## Maximum atomic spin moment and degree of spin polarisation near the Fermi level of crystals that contain oxygen

For 9 crystals that contain oxygen, maximum atomic spin moment and degree of spin polarisation near the Fermi level as calculated with PBE+U using GPAW. Geometries come from a relaxation with PBE. Mean atomic mass: from the formula, not from the calculations.

| crystal | structure | max. spin moment of an atom (μB) | mean atomic mass (u) | degree of spin polarisation (%) |
|---|---|---|---|---|
| VO2 | P4_2/mnm | 1.2 | 28 | 100 |
| ZnCuSn2O6 | R3 | 0.6 | 46 | 100 |
| VWO4 | I-4m2 | 2.1 | 50 | 77 |
| Ni2TeO | P2_1/m | 1.6 | 65 | 70 |
| LaCoSO2 | Pmm2 | 2.0 | 52 | 59 |
| TiMnPb2O6 | P4/mmm | 3.3 | 61 | 55 |
| TaRuO4 | Cmmm | 0.7 | 58 | 49 |
| ScRu2BiO6 | R3 | 0.7 | 55 | 46 |
| LuFeBiO | P4/nmm | 3.0 | 114 | 29 |

On the whole, the higher the mean atomic mass, the lower the degree of spin polarisation near the Fermi level. Against the trend, Ni2TeO has a higher mean atomic mass than ScRu2BiO6, 65 u against 55 u, while its degree of spin polarisation near the Fermi level of 70 % is higher than the 46 % of ScRu2BiO6.